Computed mean nearest-neighbour distances for crystals of space group P-3m1

For 10 crystals of space group P-3m1, the mean nearest-neighbour distances given here were obtained from optB86b-vdW calculations carried out with VASP. The mean atomic mass is fixed by the formula of each crystal and is therefore not a calculated quantity.

| crystal | mean atomic mass (u) | mean nearest-neighbour distance (Å) |
|---|---|---|
| AlBN2 | 16 | 1.7916 |
| Hf2TaC3 | 96 | 2.2729 |
| TiNbAlC | 45 | 2.3293 |
| WSnS4 | 72 | 2.5089 |
| NbSeS | 68 | 2.5176 |
| Al3Pt2 | 94 | 2.5198 |
| SrSi2Sn2 | 76 | 2.8094 |
| Sb2Se3 | 96 | 2.8502 |
| Mn3CdTe4 | 98 | 2.8775 |
| Ag3Sb | 111 | 2.9008 |

The mean atomic mass and the mean nearest-neighbour distance tend to rise together: where the mean atomic mass is higher, the mean nearest-neighbour distance is mostly larger too. This is not without exceptions. Hf2TaC3, whose mean atomic mass of 96 u is higher than that of NbSeS (68 u), has a mean nearest-neighbour distance of 2.2729 Å, which is smaller than the 2.5176 Å of NbSeS.